We compute the mean nearest-neighbour distance and surface energy of 20 films that contain oxygen with PET-OMat-S, using UPET, and collect the results in the table.

```
crystal         crystal structure    film  mean nearest-neighbour distance (Å)  surface energy (J/m²)
NaLiCl2O8(010)               Amm2  10.2 Å                                1.579                  0.104
In2Si2O7(110)                C2/m  10.4 Å                                1.736                  0.790
SiGeO4(010)                  Cmmm   9.2 Å                                1.813                  0.996
PdAs2O6(11-20)              P-31m   7.3 Å                                1.841                  0.851
HfTiO4(010)              P2_12_12   5.1 Å                                1.868                  0.993
AlGaO3(0001)                  R-3  13.3 Å                                1.880                  0.917
Ti3O5(001)                   Cmcm  14.9 Å                                1.914                  0.971
ZnO(10-10)               wurtzite   8.5 Å                                1.927                  0.857
IrO2(001)                  rutile   8.0 Å                                1.935                  2.287
TiO2(001)                I4_1/amd   9.6 Å                                1.947                  1.029
LiNbO2(11-20)            P6_3/mmc   4.4 Å                                1.952                  1.882
YNbO4(010)                   Imm2   6.6 Å                                1.955                  0.710
NaCoO2(11-20)                R-3m   4.3 Å                                1.967                  1.022
HfSnO4(010)                  Cmmm   6.9 Å                                2.006                  0.936
BaNiO3(11-20)              P6_3mc  11.2 Å                                2.043                  0.860
MgZnO2(001)              I4_1/amd   6.4 Å                                2.127                  0.693
HfWO4(101)                 P4/mmm   5.8 Å                                2.136                  1.026
CdO(110)              zinc blende   9.1 Å                                2.173                  0.718
LaYO3(11-20)                 P3m1   7.6 Å                                2.223                  0.982
Bi2SO2(101)                I4/mmm   7.4 Å                                2.308                  0.312
```

The mean nearest-neighbour distance does not follow the surface energy in any clear way here. Bi2SO2(101) shows the largest mean nearest-neighbour distance in the table (2.308 Å), while NaLiCl2O8(010) shows the smallest (1.579 Å). Despite a similar surface energy, 0.996 J/m² for SiGeO4(010) and 0.982 J/m² for LaYO3(11-20), the two differ clearly in the mean nearest-neighbour distance: 1.813 Å against 2.223 Å.